Formation energy and density of selected crystals that contain aluminium

Calculation setup: PBE, code Quantum ESPRESSO. The table gives formation energy and density for 14 crystals that contain aluminium.

```
crystal            formation energy (eV/atom)  density (g/cm³)
NaLiAl2O4 (Pc)                          -2.62             2.63
ZnAl2O4 (spinel)                        -2.59             4.45
Al2GaBN4 (Pm)                           -0.89             4.07
Al3Ni2 (P-3m1)                          -0.60             4.75
AlCo2Si2 (P-3m1)                        -0.51             5.39
Al2InP3 (Cmc2_1)                        -0.50             3.22
CaAl2Ge2 (P-3m1)                        -0.39             3.63
AlCuPt2 (P3m1)                          -0.33            13.74
AlGa2In2As5 (R3m)                       -0.30             4.92
AlGa2SbN4 (P-4m2)                       -0.20             5.47
Al2Co3Cu3 (R-3m)                        -0.14             7.33
AlIn6Sb7 (R3)                           -0.13             5.24
La3AlB (Pm-3m)                          -0.02             5.08
AlIn3Sb3N (R3m)                          0.04             5.51
```

Formation energy ranges from -2.62 eV/atom for NaLiAl2O4 to 0.04 eV/atom for AlIn3Sb3N. Crystals with a higher formation energy tend to have a higher density as well, though not without exceptions. La3AlB and AlCuPt2 do not fit the tendency. The formation energy of La3AlB is higher (-0.02 eV/atom against -0.33 eV/atom), while its density is lower (5.08 g/cm³ against 13.74 g/cm³).